This table records the elastic constant C11 and heat capacity at 300 K calculated for 14 crystals of space group P4/nmm. UPET was used with PET-OMAD-S throughout.

| crystal | C11 (GPa) | isobaric heat capacity at 300 K (J/(K·mol of atoms)) |
|---|---|---|
| SrHCl | 77.2 | 18.93 |
| PbClF | 83.1 | 25.62 |
| TiAu | 195.7 | 23.89 |
| RuWN | 644.0 | 19.98 |
| PbBrF | 73.4 | 25.81 |
| HfGeTe | 154.1 | 24.41 |
| LaAuSb2 | 112.1 | 25.24 |
| CaZnAsF | 141.0 | 23.72 |
| CaClF | 107.9 | 23.56 |
| BaBrF | 64.0 | 24.95 |
| HfAu | 195.2 | 24.73 |
| HfGeS | 214.7 | 23.35 |
| KLiS | 55.1 | 23.40 |
| NaLiS | 76.9 | 22.96 |

The calculated elastic constant C11 was highest for RuWN (644.0 GPa) and lowest for KLiS (55.1 GPa). Within this table, no clear connection was found between the elastic constant C11 of a crystal and its heat capacity at 300 K. Similar elastic constants C11 did not mean similar heat capacities at 300 K. SrHCl and NaLiS had elastic constants C11 of 77.2 GPa and 76.9 GPa but heat capacities at 300 K of 18.93 J/(K·mol of atoms) and 22.96 J/(K·mol of atoms).